Calculated mean nearest-neighbour distance and density are given for 15 crystals that contain selenium. The calculations used MACE-MPA-0+D3(BJ) and were run in MACE. The mean atomic mass is not a calculated quantity. It follows directly from the chemical formula.

| crystal | mean nearest-neighbour distance (Å) | mean atomic mass (u) | density (g/cm³) |
|---|---|---|---|
| MgCdSeS (P3m1) | 2.50 | 61.94 | 4.01 |
| AlGa9In2Se3S9 (P31m) | 2.38 | 58.73 | 4.12 |
| Cs2SeBr6 (Fm-3m) | 2.88 | 91.58 | 4.34 |
| Cu2Se (Pn-3m) | 2.23 | 68.69 | 5.01 |
| GaIn3Se3S (P3m1) | 2.59 | 85.39 | 5.03 |
| Ba4Te3Se (Pm-3m) | 3.45 | 126.39 | 5.11 |
| Na2Sb2TeSe3 (Pm) | 2.91 | 81.75 | 5.15 |
| Cd8TeSe3S4 (Pm) | 2.59 | 87.00 | 5.21 |
| ZnSe (wurtzite) | 2.46 | 72.18 | 5.23 |
| Cd3Se3O10 (P2_1) | 1.81 | 45.88 | 5.23 |
| CdHgTeSe (P3m1) | 2.71 | 129.89 | 6.67 |
| WMo3Se4S4 (R3m) | 2.45 | 76.32 | 6.77 |
| BiSbTe2Se (Pm) | 2.97 | 132.98 | 7.09 |
| WTeSe (P6_3mc) | 2.61 | 130.14 | 9.64 |
| W2Te3Se (P3m1) | 2.67 | 138.24 | 9.80 |

The mean nearest-neighbour distance and the mean atomic mass broadly rise together: a larger mean nearest-neighbour distance usually comes with a higher mean atomic mass. The tendency does not hold for Ba4Te3Se compared with W2Te3Se. With a larger mean nearest-neighbour distance (3.45 Å, against 2.67 Å for W2Te3Se), Ba4Te3Se has a lower mean atomic mass, 126.39 u against 138.24 u.